For 7 crystals of space group C2/m that contain selenium, we calculate the bulk modulus and formation energy with PBEsol, running the calculations in VASP 6.6.1, and collect the results in the table below.

| crystal | bulk modulus (GPa) | formation energy (eV/atom) |
|---|---|---|
| Mg6Te5Se | 52.1 | -0.89 |
| Mg5ZnSe6 | 67.7 | -1.11 |
| Sb4Te5Se | 37.3 | -0.15 |
| KHgSe | 26.0 | -0.69 |
| Sr2PtSeO6 | 64.4 | -1.65 |
| TlBiTeSe | 38.2 | -0.34 |
| Pb4TeSeS2 | 53.7 | -0.49 |

Crystals with a higher formation energy mostly have a lower bulk modulus. The trend does not hold for TlBiTeSe and KHgSe. The formation energy of TlBiTeSe (-0.34 eV/atom) exceeds that of KHgSe (-0.69 eV/atom), while the bulk modulus of TlBiTeSe (38.2 GPa) is higher than the 26.0 GPa of KHgSe. The formation energy ranges from -1.65 eV/atom for Sr2PtSeO6 up to -0.15 eV/atom for Sb4Te5Se.

Calculations like these say nothing about whether each crystal can be made, and some of the crystals are purely theoretical.